Table of change in volume per atom, distance to the site's neighbours and substitution energy, phosphorus-doped crystals

Calculations with PBE+D3(BJ) in VASP gave change in volume per atom, distance to the site's neighbours and substitution energy for 8 phosphorus-doped crystals. The results are listed below.

```
crystal      crystal structure                     defect  change in volume (%)  mean distance to neighbours (Å)  substitution energy (eV)
Se                      P3_121  P-doped, cell of 27 atoms                 -2.74                           2.3218                      0.50
Sb2TeSe2                  R-3m  P-doped, cell of 35 atoms                 -2.22                           2.8772                      0.95
WSnSeS3                   P3m1  P-doped, cell of 24 atoms                 -1.61                           2.4541                      1.10
Nb2Mo2Se7S                P3m1  P-doped, cell of 36 atoms                 -0.99                           2.4138                      1.25
ZrHf3Te3Se5                 Pm  P-doped, cell of 24 atoms                 -1.22                           2.5489                      1.48
BiSbTe2S                   R3m  P-doped, cell of 35 atoms                 -0.84                           2.8775                      1.52
NbW3S8                   P-6m2  P-doped, cell of 36 atoms                 -0.25                           2.4245                      1.86
SiS2                      Ibam  P-doped, cell of 36 atoms                 -0.41                           2.2357                      2.25
```

P-doped SiS2 has the highest substitution energy in the table, 2.25 eV. The lowest substitution energy belongs to P-doped Se, with 0.50 eV. Sorted by substitution energy, the crystals show a mostly rising change in volume per atom. A crystal with a higher substitution energy usually has a larger change in volume per atom. P-doped ZrHf3Te3Se5 and P-doped Nb2Mo2Se7S break the trend. The substitution energy is higher for P-doped ZrHf3Te3Se5 (1.48 eV) than for P-doped Nb2Mo2Se7S (1.25 eV). The change in volume per atom is smaller for P-doped ZrHf3Te3Se5 (-1.22 %) than for P-doped Nb2Mo2Se7S (-0.99 %). Split the table by whether the crystals contain selenium. The 5 that do have a mean substitution energy of 1.06 eV. The others have a mean of 1.88 eV.

The defects carry no charge. Their energies assume atoms are exchanged with the pure elements.